The volume per atom and shear modulus of 12 crystals of space group Pmm2 are given below. These values come from calculations with PET-OMat-S in UPET.

```
crystal       volume per atom (Å³)  shear modulus (GPa)
RuOsB4                       9.152                171.4
TaMoN2                      10.565                187.8
MnFe2Ni4Pt                  12.068                 74.8
Sc5In3N8                    12.090                111.6
AlNi6Bi                     12.611                 44.0
KLaHf2O6                    14.086                 82.0
Cu4Ag3Pt                    14.549                 37.3
TaAgIrMo                    16.136                 54.9
NiPdS2                      17.538                 19.6
Na4Cr4As3P                  19.376                 28.1
In2Au2SbAs2P                27.338                  5.8
Ca2Mg2As2IBr                35.416                  6.0
```

The largest volume per atom in the table belongs to Ca2Mg2As2IBr, at 35.416 Å³. The smallest belongs to RuOsB4, at 9.152 Å³. The volume per atom and the shear modulus are roughly opposed here. A larger volume per atom generally comes with a lower shear modulus. An example against the trend is TaMoN2 compared with RuOsB4. With 10.565 Å³ against 9.152 Å³, TaMoN2 has the larger volume per atom. Its shear modulus, however, is higher: 187.8 GPa against 171.4 GPa.